Computed values of band gaps for crystals of space group P2

The following values of band gaps were obtained from revPBE calculations in SIESTA for 7 crystals of space group P2. The geometries used here come from a relaxation carried out beforehand with PBEsol. The column of mean atomic mass requires no calculation, as it is determined by the formula.

```
crystal      band gap (eV)  mean atomic mass (u)
HfSiO4                 5.0                  45.1
Zr2HfSi3O12            4.8                  35.4
ZrSiO4                 4.7                  30.6
HfTi3O8                2.8                  37.5
TaNbSi4                0.0                  64.4
TaNbAl4                0.0                  63.6
TaNbGe4                0.0                  94.1
```

The 3 crystals that contain niobium have a mean band gap of 0.0 eV, while the others have a mean of 4.3 eV. On the whole, a larger band gap goes together with a lower mean atomic mass in this table. An exception is found in HfSiO4 and ZrSiO4: although the band gap of HfSiO4 is larger (5.0 eV against 4.7 eV), its mean atomic mass is higher than that of ZrSiO4 (45.1 u against 30.6 u).